Calculated elastic constant C11 and maximum zone-centre phonon frequency without LO shift of crystals that contain lead

Calculations with PBEsol in the unnamed code supply the elastic constant C11 and maximum zone-centre phonon frequency without LO shift of the 9 crystals that contain lead gathered in the following table.

| crystal | structure | C11 (GPa) | max. phonon at Γ, no LO shift (cm⁻¹) |
|---|---|---|---|
| CdPbSe2 | P4/mmm | 95.0 | 127.76 |
| K4PbP2 | R-3m | 27.7 | 224.80 |
| V6SnPb | Pm-3 | 210.2 | 257.53 |
| MgPb2S3 | P-3m1 | 99.7 | 278.50 |
| CuPbAs | P4_2/mmc | 121.0 | 351.46 |
| NaLaPb2O6 | P4/mmm | 218.0 | 617.10 |
| LiPbN | P4_2/mmc | 106.6 | 752.31 |
| Ti2GePbO6 | P4/mmm | 321.6 | 764.66 |
| LiPbBO4 | I-4 | 132.6 | 912.51 |

The elastic constant C11 ranges from 27.7 GPa for K4PbP2 to 321.6 GPa for Ti2GePbO6. Where the maximum zone-centre phonon frequency without LO shift is higher, the elastic constant C11 is usually higher too. Against this tendency, LiPbN has a higher maximum zone-centre phonon frequency without LO shift than V6SnPb (752.31 cm⁻¹ against 257.53 cm⁻¹) but a lower elastic constant C11 (106.6 GPa against 210.2 GPa). LiPbN and Ti2GePbO6 have nearly the same maximum zone-centre phonon frequency without LO shift (752.31 cm⁻¹ and 764.66 cm⁻¹) but clearly different elastic constants C11 (106.6 GPa and 321.6 GPa).

It should be kept in mind that calculations like these say nothing about whether each crystal can be made, and some are known only on paper.